The table gives the mean nearest-neighbour distance, static permittivity and electronic permittivity calculated for 8 crystals that contain fluorine. The calculations were performed with the unnamed plane-wave code at the PBE level.

```
crystal	structure	mean nearest-neighbour distance (Å)	static relative permittivity	electronic relative permittivity
CsGaF4	I-4m2	2.0234	6.5	1.985
ScF3	ReO3 type	2.0315	8.7	2.230
YSc2F9	P-3m1	2.0434	7.8	2.128
SrMgF4	Cmc2_1	2.0757	11.8	2.149
K2PtF6	P-3m1	2.1867	8.5	2.324
RbZnF3	cubic perovskite	2.2674	9.5	2.503
NaF	rock salt	2.3506	5.6	1.863
KF	rock salt	2.7104	6.5	1.958
```

No clear relation between the mean nearest-neighbour distance and the static permittivity is apparent in this table.